We calculated density of states near the Fermi level and distance to the site's neighbours for 9 antimony-doped crystals with PBE+D3(BJ), using VASP 6.6.1. The table gives the results.

| crystal | crystal structure | defect | DOS within 0.4 eV of the Fermi level (states/eV per atom) | mean distance to neighbours (Å) |
|---|---|---|---|---|
| TiSnTe4 | P3m1 | Sb-doped, cell of 24 atoms | 0.52 | 2.9697 |
| Hf4Te3Se3S2 | P3m1 | Sb-doped, cell of 36 atoms | 0.27 | 2.8347 |
| ReMoSeS3 | P3m1 | Sb-doped, −3% biaxial strain in the (0001) plane, cell of 24 atoms | 0.23 | 2.8134 |
| ReMoTe2S2 | P3m1 | Sb-doped, cell of 24 atoms | 0.31 | 2.8009 |
| TaWSeS3 | P3m1 | Sb-doped, cell of 24 atoms | 0.24 | 2.7995 |
| TiPtTe3S | Pm | Sb-doped, cell of 24 atoms | 0.29 | 2.7535 |
| TiPtSe4 | P-3m1 | Sb-doped, cell of 24 atoms | 0.25 | 2.7382 |
| NbWSe2S2 | P3m1 | Sb-doped, cell of 24 atoms | 0.27 | 2.6775 |
| TiNbMo2S8 | P3m1 | Sb-doped, cell of 36 atoms | 0.41 | 2.6099 |

In this set, the distance to the site's neighbours does not follow the density of states near the Fermi level in any clear way. Of the crystals listed, Sb-doped TiSnTe4 has the highest density of states near the Fermi level (0.52 states/eV per atom) and Sb-doped ReMoSeS3 the lowest density of states near the Fermi level (0.23 states/eV per atom).